For 15 crystals of two elements, maximum zone-centre phonon frequency without LO shift, elastic constant C11 and shear modulus were calculated with PET-OMat-S in UPET and are given in the table. The mean atomic mass came from the formula, not from the calculations.

<table>
<tr><th>crystal</th><th>structure</th><th>max. phonon at Γ, no LO shift (cm⁻¹)</th><th>mean atomic mass (u)</th><th>C11 (GPa)</th><th>shear modulus (GPa)</th></tr>
<tr><td>MnZn</td><td>CsCl type</td><td>225.10</td><td>60.2</td><td>87</td><td>30.45</td></tr>
<tr><td>SiO2</td><td>P3_121</td><td>1133.74</td><td>20.0</td><td>89</td><td>42.82</td></tr>
<tr><td>LiAg2</td><td>P-3m1</td><td>358.72</td><td>74.2</td><td>98</td><td>18.76</td></tr>
<tr><td>Hg2Pt</td><td>antifluorite</td><td>107.88</td><td>198.8</td><td>102</td><td>15.27</td></tr>
<tr><td>Mn5Sn3</td><td>P6_3/mcm</td><td>260.94</td><td>78.9</td><td>108</td><td>29.81</td></tr>
<tr><td>Co3Pb2</td><td>R-3m</td><td>205.69</td><td>118.2</td><td>115</td><td>25.96</td></tr>
<tr><td>HfV2</td><td>cubic Laves</td><td>255.34</td><td>93.5</td><td>116</td><td>2.29</td></tr>
<tr><td>MnNi</td><td>CsCl type</td><td>243.11</td><td>56.8</td><td>184</td><td>49.12</td></tr>
<tr><td>Ga3Mo2</td><td>P4/m</td><td>262.84</td><td>80.2</td><td>189</td><td>49.49</td></tr>
<tr><td>MnRh</td><td>CsCl type</td><td>216.62</td><td>78.9</td><td>248</td><td>85.22</td></tr>
<tr><td>Co2Ag</td><td>CdI2 type</td><td>278.23</td><td>75.2</td><td>259</td><td>56.69</td></tr>
<tr><td>AlRh</td><td>CsCl type</td><td>272.40</td><td>64.9</td><td>288</td><td>92.50</td></tr>
<tr><td>Nb3W5</td><td>R32</td><td>269.67</td><td>149.7</td><td>320</td><td>70.35</td></tr>
<tr><td>Ti2N</td><td>P-31m</td><td>558.07</td><td>36.6</td><td>334</td><td>103.56</td></tr>
<tr><td>TiW4</td><td>R-3m</td><td>276.70</td><td>156.6</td><td>367</td><td>88.13</td></tr>
</table>

Of the crystals listed, TiW4 had the highest elastic constant C11, 367 GPa, and MnZn the lowest elastic constant C11, 87 GPa. A tendency showed between shear modulus and elastic constant C11: the two mostly rose together. MnZn and HfV2 did not fit the tendency. MnZn had the higher shear modulus, 30.45 GPa against 2.29 GPa, and still the lower elastic constant C11, 87 GPa against 116 GPa.